### Data set on crystals of space group C2/m that contain cobalt: mean nearest-neighbour distance, longitudinal speed of sound and Poisson's ratio

Listed below are 11 crystals of space group C2/m that contain cobalt and their mean nearest-neighbour distance, longitudinal speed of sound and Poisson's ratio, each computed in UPET with PET-OMat-S.

```
crystal     mean nearest-neighbour distance (Å)  longitudinal speed of sound (km/s)  Poisson's ratio
FeCo2Ni3                                 2.4580                                 5.7             0.27
Co2Cu4Ag                                 2.4697                                 4.7             0.34
Co3NiPd2O6                               1.9249                                 6.0             0.31
Co5Pd3                                   2.5455                                 5.2             0.30
MnCo3                                    2.4720                                 5.6             0.18
Mn2Fe5Co                                 2.4447                                 5.6             0.26
FeCo2Pt3                                 2.6627                                 4.2             0.23
FeCo2S4                                  2.2356                                 5.5             0.22
Al5Co2Pt3                                2.5265                                 4.9             0.35
MnCoPd2                                  2.6660                                 4.8             0.31
CoCu3                                    2.4986                                 5.1             0.33
```

An inverse relation between mean nearest-neighbour distance and longitudinal speed of sound is observed: a larger mean nearest-neighbour distance mostly goes with a lower longitudinal speed of sound. Compare Co5Pd3 and Co2Cu4Ag: the mean nearest-neighbour distance is larger for Co5Pd3 (2.5455 Å against 2.4697 Å), whereas the longitudinal speed of sound of Co5Pd3 is higher (5.2 km/s against 4.7 km/s). This does not follow the tendency. The smallest mean nearest-neighbour distance was calculated for Co3NiPd2O6, 1.9249 Å, whereas MnCoPd2 reaches the largest mean nearest-neighbour distance in the set, 2.6660 Å.